We calculated the transverse speed of sound, longitudinal speed of sound and Poisson's ratio of 10 crystals that contain aluminium with GFN1-xTB, using tblite. The results are collected in the table.

| crystal | transverse speed of sound (km/s) | longitudinal speed of sound (km/s) | Poisson's ratio |
|---|---|---|---|
| Al2GaInP4 (Pm) | 3.2 | 5.901 | 0.2960 |
| Al2AsP (Pmmn) | 3.1 | 5.955 | 0.3076 |
| AlInP2 (R3m) | 2.9 | 5.492 | 0.3104 |
| AlGaIn2P4 (Cm) | 2.9 | 5.389 | 0.3053 |
| AlGaIn3P5 (Cm) | 2.8 | 5.228 | 0.3068 |
| Al2In3P4N (R3m) | 2.6 | 5.085 | 0.3251 |
| AlGa3In2As3P3 (Cm) | 2.5 | 4.775 | 0.3034 |
| AlGa5As5P (Pm) | 2.5 | 4.545 | 0.2831 |
| Al4GaInAs6 (C222) | 2.3 | 4.559 | 0.3387 |
| AlGaInAs3 (P1) | 2.0 | 3.645 | 0.2737 |

On the whole, the transverse speed of sound tended to be higher where the longitudinal speed of sound was higher. Al2AsP and Al2GaInP4 went against the tendency. The longitudinal speed of sound was higher for Al2AsP (5.955 km/s) than for Al2GaInP4 (5.901 km/s), while the transverse speed of sound of Al2AsP (3.1 km/s) was lower than that of Al2GaInP4 (3.2 km/s). For the 5 crystals that contain arsenic, the mean transverse speed of sound came to 2.5 km/s, compared with 2.9 km/s for the others. The transverse speed of sound was highest for Al2GaInP4 (3.2 km/s) and lowest for AlGaInAs3 (2.0 km/s).